Listed below are 14 crystals of space group R3m, each with its elastic constant C33, elastic constant C13, maximum zone-centre phonon frequency without LO shift and Debye temperature as calculated with PET-OMAD-S in UPET.

| crystal | C33 (GPa) | C13 (GPa) | max. phonon at Γ, no LO shift (cm⁻¹) | elastic Debye temperature (K) |
|---|---|---|---|---|
| Cd2Hg2Te3Se | 67 | 29.9 | 178.03 | 141.4 |
| Zn2Hg2Te3Se | 83 | 30.9 | 186.47 | 165.5 |
| ZnHgTeSe | 88 | 34.5 | 175.33 | 166.2 |
| ZnHgTeS | 92 | 34.0 | 287.66 | 187.9 |
| ZnCuSe2 | 101 | 53.5 | 215.43 | 204.5 |
| Ge9Sn | 119 | 30.9 | 276.90 | 288.4 |
| Zn4CdS5 | 138 | 44.2 | 347.74 | 314.3 |
| Al7As5P2 | 138 | 38.2 | 441.34 | 395.6 |
| AlGa3SbP3 | 139 | 35.3 | 397.66 | 360.6 |
| Li2Cd4AuPt | 143 | 27.0 | 340.88 | 172.7 |
| HgSiN2 | 372 | 105.5 | 1046.29 | 372.2 |
| Y2ScAlN4 | 390 | 87.3 | 646.46 | 671.6 |
| MoSiC2 | 431 | 148.8 | 779.31 | 583.3 |
| SiGe4SnN8 | 556 | 71.0 | 905.23 | 751.5 |

Of the crystals listed, SiGe4SnN8 has the highest Debye temperature, 751.5 K, and Cd2Hg2Te3Se the lowest, 141.4 K. As a rule, the Debye temperature tends to be higher where the maximum zone-centre phonon frequency without LO shift is higher. For HgSiN2, the maximum zone-centre phonon frequency without LO shift of 1046.29 cm⁻¹ exceeds the 646.46 cm⁻¹ of Y2ScAlN4, yet its Debye temperature is lower, 372.2 K against 671.6 K, contrary to the trend. Li2Cd4AuPt and ZnCuSe2 likewise run against the tendency, since Li2Cd4AuPt combines a higher maximum zone-centre phonon frequency without LO shift (340.88 cm⁻¹ versus 215.43 cm⁻¹ for ZnCuSe2) with a Debye temperature of 172.7 K, which is lower than the 204.5 K found for ZnCuSe2. The 3 crystals that contain nitrogen have a mean Debye temperature of 598.4 K, the others one of 270.9 K.